### Calculated surface energy, mean nearest-neighbour distance and ionisation energy of films with (11-20) faces that contain oxygen

The table below lists the surface energy, mean nearest-neighbour distance and ionisation energy of 12 films with (11-20) faces that contain oxygen, and every value in it was calculated with PBE in Quantum ESPRESSO.

| crystal | crystal structure | film | surface energy (J/m²) | mean nearest-neighbour distance (Å) | ionisation energy (eV) |
|---|---|---|---|---|---|
| SnPbO2(11-20) | R3m | 5.7 Å | 0.007 | 2.1550 | 4.318 |
| Cs2O(11-20) | R-3m | 6.4 Å | 0.158 | 2.6408 | 2.257 |
| HfAl2PbO6(11-20) | P-3m1 | 3.5 Å | 0.284 | 1.9060 | 5.259 |
| LaCuSO(11-20) | P-6m2 | 6.0 Å | 0.312 | 2.1724 | 3.632 |
| KCaCO3F(11-20) | P-6m2 | 12.9 Å | 0.423 | 1.7789 | 5.716 |
| LaAgO2(11-20) | R-3m | 5.8 Å | 0.697 | 2.1116 | 3.913 |
| Mg2ZnCdO4(11-20) | P3m1 | 6.7 Å | 0.921 | 1.9597 | 5.750 |
| LiBiO3(11-20) | R-3c | 10.9 Å | 0.979 | 1.9697 | 7.308 |
| ScZnInO4(11-20) | R3m | 5.2 Å | 1.041 | 1.9789 | 5.399 |
| NaYO2(11-20) | R-3m | 3.4 Å | 1.093 | 2.1177 | 4.321 |
| SrHfCO(11-20) | R3m | 6.9 Å | 1.179 | 2.1981 | 2.858 |
| MgZnO2(11-20) | R-3m | 6.1 Å | 1.645 | 2.0096 | 4.964 |

The mean nearest-neighbour distance and the ionisation energy generally move in opposite directions here: where the mean nearest-neighbour distance is larger, the ionisation energy is usually lower. An exception can be found in LiBiO3(11-20) and HfAl2PbO6(11-20). With 1.9697 Å, LiBiO3(11-20) has a larger mean nearest-neighbour distance than HfAl2PbO6(11-20) with 1.9060 Å, yet its ionisation energy (7.308 eV) is higher than the ionisation energy of HfAl2PbO6(11-20) (5.259 eV). If we sort the table by ionisation energy, LiBiO3(11-20) comes out on top with 7.308 eV, and Cs2O(11-20) sits at the bottom with 2.257 eV.